Density of states near the Fermi level, substitution energy and change in volume per atom for a set of point defects in crystals that contain niobium

The table lists the density of states near the Fermi level, substitution energy and change in volume per atom of 9 point defects in crystals that contain niobium, calculated with r2SCAN+rVV10 in the unnamed code.

| crystal | crystal structure | defect | DOS within 0.4 eV of the Fermi level (states/eV per atom) | substitution energy (eV) | change in volume (%) |
|---|---|---|---|---|---|
| NbIr | P4/mmm | Hf-doped, cell of 32 atoms | 0.78 | -0.585 | 0.6 |
| Nb2Ni | I4/mcm | Zr-doped, cell of 24 atoms | 0.99 | -0.083 | 0.9 |
| HfNbS4 | P-3m1 | Ta-doped, cell of 24 atoms | 0.33 | -0.018 | 0.0 |
| Zr2NbMoN4 | Pmm2 | Ta-doped, cell of 32 atoms | 0.37 | 0.222 | -0.1 |
| Ti3NbSi2Ge2 | Pm | Cu-doped, cell of 32 atoms | 0.54 | 0.744 | -0.8 |
| Ta2Nb2C3 | R3m | Mn-doped, cell of 28 atoms | 0.32 | 1.046 | -1.1 |
| Ta4NbC4 | I4/m | S-doped, cell of 36 atoms | 0.33 | 1.532 | 2.2 |
| Nb3Pt | Pm-3n | Ni-doped, cell of 32 atoms | 1.04 | 1.547 | -0.7 |
| NbWS4 | P-6m2 | Sb-doped, cell of 24 atoms | 0.22 | 5.109 | 2.6 |

Of the crystals in the table, Sb-doped NbWS4 has the largest change in volume per atom (2.6 %) and Mn-doped Ta2Nb2C3 the smallest change in volume per atom (-1.1 %). No clear relation between the density of states near the Fermi level and the change in volume per atom is apparent in this table. Energies are reported for neutral defects, with atoms added or removed relative to the pure elements.